The table below lists the degree of spin polarisation near the Fermi level, density of states near the Fermi level and net spin moment per atom of 11 crystals that contain manganese, calculated with BLYP in VASP 6.6.1. All calculations started from structures that had been relaxed with PBEsol.

| crystal | structure | degree of spin polarisation (%) | DOS within 0.2 eV of the Fermi level (states/eV per atom) | net moment per atom (μB) |
|---|---|---|---|---|
| Mn3Sn | P6_3/mmc | 19.55 | 1.0 | 1.226 |
| MnFeCo5Pt | Pmmm | 7.24 | 1.5 | 1.532 |
| LaMnSi2 | Cmcm | 18.40 | 0.5 | 0.448 |
| MnZn | CsCl type | 63.63 | 0.6 | 1.369 |
| LaMn2Si2 | I4/mmm | 3.18 | 0.6 | 0.657 |
| CaMnSn | P4/nmm | 19.53 | 0.9 | 1.181 |
| MnFeF6 | R-3 | 43.20 | 0.7 | 0.927 |
| Li2MnO2 | Immm | 100.00 | 0.2 | 0.600 |
| MnFeCoPd | Pmmm | 16.73 | 1.6 | 1.387 |
| MnFeNi3Pd3 | Pmmm | 42.27 | 0.7 | 1.189 |
| MnFeNi5Ru | Pmm2 | 3.62 | 1.1 | 0.897 |

Of the crystals in the table, MnFeCoPd had the highest density of states near the Fermi level (1.6 states/eV per atom) and Li2MnO2 the lowest density of states near the Fermi level (0.2 states/eV per atom). There was a general trend in the table for the net spin moment per atom to be larger when the density of states near the Fermi level was higher. Comparing MnFeNi5Ru with MnZn gave an exception. MnFeNi5Ru had a higher density of states near the Fermi level, 1.1 states/eV per atom against 0.6 states/eV per atom, and still a net spin moment per atom that was smaller, 0.897 μB against 1.369 μB. The 5 crystals that contain iron had a mean density of states near the Fermi level of 1.1 states/eV per atom, the others one of 0.6 states/eV per atom.

It was not shown by these calculations that all the crystals can be made. Some of them are only on paper.